## Elastic constant C44, lattice parameter a, elastic constant C11 and shear modulus for a set of crystals of space group P6_3mc that contain carbon

The table below lists the elastic constant C44, lattice parameter a, elastic constant C11 and shear modulus of 6 crystals of space group P6_3mc that contain carbon, as calculated with PBEsol in GPAW.

```
crystal  C44 (GPa)  a (Å)  C11 (GPa)  shear modulus (GPa)
VAlC2           65  3.295        294                 60.2
TiSiC2          54  3.226        343                 75.6
NbSiC2          41  3.202        368                 82.0
MoSiC2          75  3.092        378                101.8
TaSiC2          70  3.205        394                102.0
SiC            158  3.085        493                184.8
```

The highest elastic constant C11 in the table is found for SiC (493 GPa), the lowest for VAlC2 (294 GPa). Without exception, the ranking of the crystals by elastic constant C11 matches their ranking by shear modulus.